For 16 lead-doped crystals, distance to the site's neighbours and change in volume per atom were computed. The method was GFN1-xTB, and the program was tblite 0.8.0. The table shows the results.

```
crystal     crystal structure                                                                defect  mean distance to neighbours (Å)  change in volume (%)
GeSn                 wurtzite                                            Pb-doped, cell of 36 atoms                             2.69                  0.64
Al3GaAs2P2                 Pm                                            Pb-doped, cell of 32 atoms                             2.74                  2.62
Ga3AlAs4                   Cm                                            Pb-doped, cell of 32 atoms                             2.80                  1.68
Ti2CN                    R-3m                                            Pb-doped, cell of 28 atoms                             2.35                  2.30
AlGa5As6                 P3m1                                            Pb-doped, cell of 36 atoms                             2.78                  2.51
InP                 rock salt                                            Pb-doped, cell of 32 atoms                             2.74                  0.66
Al2AsP                    R3m  Pb-doped, +0.5% biaxial strain in the (0001) plane, cell of 28 atoms                             2.78                  2.06
GaB5As6                  Pmm2                                            Pb-doped, cell of 24 atoms                             2.59                  8.18
In2AsP                    R3m                                            Pb-doped, cell of 28 atoms                             2.71                  1.30
GaInAsP                  P3m1                                            Pb-doped, cell of 32 atoms                             2.69                  1.63
Al2InP3                  P3m1  Pb-doped, −2.4% biaxial strain in the (0001) plane, cell of 24 atoms                             2.66                  1.66
Al5GaAs3P3               P3m1                                            Pb-doped, cell of 48 atoms                             2.73                  2.46
GaAs              zinc blende                                            Pb-doped, cell of 32 atoms                             2.81                  2.38
AlInP2                     Cm                                            Pb-doped, cell of 32 atoms                             2.65                  2.34
AlGaInP3                 P3m1                                            Pb-doped, cell of 24 atoms                             2.67                  1.85
TiN                 rock salt                                            Pb-doped, cell of 32 atoms                             2.37                  2.93
```

The distance to the site's neighbours is largest for Pb-doped GaAs (2.81 Å) and smallest for Pb-doped Ti2CN (2.35 Å). In this table, the change in volume per atom does not follow the distance to the site's neighbours in any clear way. For the 9 crystals that contain arsenic, the distance to the site's neighbours averages 2.74 Å. For the remaining crystals it averages 2.59 Å.